Films with (110) faces: minimum direct gap and electron affinity

The table below lists the minimum direct gap and electron affinity of 9 films with (110) faces, calculated with PBE in GPAW.

| crystal | crystal structure | film | minimum direct gap (eV) | electron affinity (eV) |
|---|---|---|---|---|
| TlAs(110) | – | 9 Å, As at the surface | 0.283 | 4.404 |
| Hg3TeS2(110) | – | 7 Å, S at the surface | 0.376 | 5.206 |
| MgSnAs2(110) | I-42d | 6.5 Å | 0.608 | 4.591 |
| YScInN3(110) | – | 10 Å, Y at the surface | 0.739 | 2.989 |
| CdS(110) | zinc blende | 14.5 Å | 1.414 | 4.564 |
| ZnSe(110) | zinc blende | 10.0 Å | 1.727 | 3.965 |
| ZrTiO4(110) | Pmc2_1 | 10.8 Å | 3.105 | 4.176 |
| CsI(110) | CsCl type | 13.2 Å | 3.356 | 1.595 |
| BaCaCl4(110) | – | 10 Å, Ca at the surface | 4.372 | 2.190 |

Of the crystals listed, BaCaCl4(110) has the largest minimum direct gap, at 4.372 eV, while TlAs(110) has the smallest, at 0.283 eV. There is a general tendency for the minimum direct gap to be smaller in crystals whose electron affinity is larger, with some departures. An exception is MgSnAs2(110): its electron affinity (4.591 eV) is larger than that of TlAs(110) (4.404 eV), yet its minimum direct gap (0.608 eV) is larger than that of TlAs(110) (0.283 eV). ZrTiO4(110) and YScInN3(110) form a further exception: ZrTiO4(110) has the larger electron affinity (4.176 eV against 2.989 eV), yet its minimum direct gap of 3.105 eV is larger than the 0.739 eV of YScInN3(110).